11 crystals that contain vanadium. Columns: density of states near the Fermi level and net spin moment per atom. Values calculated with LDA (VWN), run in FLEUR MaX-R8.1. Crystal structures were relaxed with PBE+D3(BJ) before these calculations. Mean atomic mass is not a calculated result. It follows from the formula.

```
crystal  structure  DOS within 0.2 eV of the Fermi level (states/eV per atom)  net moment per atom (μB)  mean atomic mass (u)
VCrS4        P-6m2                                                       0.50                     0.000                    39
VWS4         P-6m2                                                       0.51                     0.000                    61
VSnTe4        P2/m                                                       0.65                     0.000                   113
VAsBr         P3m1                                                       1.06                     0.000                    69
VS2       P6_3/mmc                                                       0.98                     0.003                    38
VMoTe3S       P3m1                                                       0.58                     0.074                    94
VSnS4         P2/m                                                       0.52                     0.075                    50
TaVSe4       P-6m2                                                       0.76                     0.122                    91
HfVS4         P2/m                                                       0.56                     0.153                    60
HfVSe4        P2/m                                                       0.56                     0.160                    91
V2Se3S        P3m1                                                       0.79                     0.181                    62
```

No clear relation between density of states near the Fermi level and net spin moment per atom in this table. The 3 crystals that contain selenium average 0.154 μB in net spin moment per atom. The others average 0.038 μB.